### Calculated density of states near the Fermi level and work function for films with (010) faces

The density of states near the Fermi level and work function of 7 films with (010) faces, calculated at the PBE+rVV10L level with VASP 6.6.1, are listed in the table. Prior to these calculations, all structures were relaxed with PBEsol.

```
crystal,crystal structure,film,DOS within 0.2 eV of the Fermi level (states/eV per atom),work function (eV)
Fe3Ni5Pd2B10(010),–,"7 Å, Pd at the surface",0.4,4.9
Ti3MoCN(010),Imm2,6.3 Å,0.6,3.6
PtSi(010),Pnma,7.2 Å,0.4,4.9
NiPtGe2(010),P2_1/m,5.4 Å,0.5,4.7
TiSi(010),Cmmm,10.3 Å,0.7,3.8
VWSi4(010),Cmmm,15.6 Å,0.5,4.4
FeNiB2(010),–,"7 Å, Fe at the surface",0.5,4.8
```

As a general tendency, crystals whose work function is larger have a lower density of states near the Fermi level. One counterexample is found in TiSi(010), whose work function is larger than that of Ti3MoCN(010) (3.8 eV against 3.6 eV) while its density of states near the Fermi level is higher (0.7 states/eV per atom against 0.6 states/eV per atom). For the 3 crystals that contain nickel, the work function averages 4.8 eV, against 4.2 eV for all other entries.